We calculate the mean nearest-neighbour distance and electron affinity of 6 sheets that contain selenium with PBE+D3, running VASP, and collect the results in this table.

| crystal | form | mean nearest-neighbour distance (Å) | electron affinity (eV) |
|---|---|---|---|
| Al2SeS | single layer | 2.39 | 3.98 |
| SnSeS | 2 layers | 2.65 | 5.48 |
| As2Se3 | 2 layers | 2.67 | 4.74 |
| Sb2Se3 | 2 layers | 2.68 | 4.31 |
| Bi2Se3 | turned 180°, Se over Bi | 2.91 | 5.11 |
| Bi2Te2Se | 3 layers | 3.07 | 4.72 |

The electron affinity varies without any clear dependence on the mean nearest-neighbour distance. The table's largest electron affinity belongs to SnSeS (5.48 eV), its smallest to Al2SeS (3.98 eV).